We calculated the formation energy and minimum direct gap of 14 crystals that contain hafnium with PBE, using VASP. The results are listed below.

```
crystal             structure  formation energy (eV/atom)  minimum direct gap (eV)
HfSi3O8                   P-4                     -2.9175                     4.90
HfO2                   P3_121                     -3.3016                     4.57
BaSr2Hf3O9               Cmmm                     -3.3769                     3.93
BaSrHfSnO6              F-43m                     -2.7929                     3.74
HfTi3O8                    Pm                     -3.1517                     3.07
ZrHfTi2O8                  P2                     -3.2723                     2.83
Zr2HfGeO8                Amm2                     -2.8857                     2.46
Hf3GeO8                  P2/m                     -3.0073                     2.39
Ba2Hf2N3F3              P-4m2                     -2.2898                     2.19
HfGeSn2O8                P2/m                     -2.0802                     1.24
BaNaHfBiO6              F-43m                     -2.2199                     1.23
MgHfZnSe4                C2/m                     -0.9804                     1.12
BaHfS3       cubic perovskite                     -1.8269                     1.11
Ba2Hf2N3Cl3             P-4m2                     -1.3650                     0.29
```

Compared pair by pair, the crystal whose formation energy is higher usually has the smaller minimum direct gap. HfSi3O8 and ZrHfTi2O8 go against this tendency. HfSi3O8 has the higher formation energy (-2.9175 eV/atom against -3.2723 eV/atom), yet its minimum direct gap is larger: 4.90 eV against 2.83 eV.

BaSrHfSnO6 is another exception: it has the higher formation energy (-2.7929 eV/atom against -3.0073 eV/atom for Hf3GeO8), yet its minimum direct gap is larger (3.74 eV against 2.39 eV). The minimum direct gap is largest for HfSi3O8, at 4.90 eV, and smallest for Ba2Hf2N3Cl3, at 0.29 eV.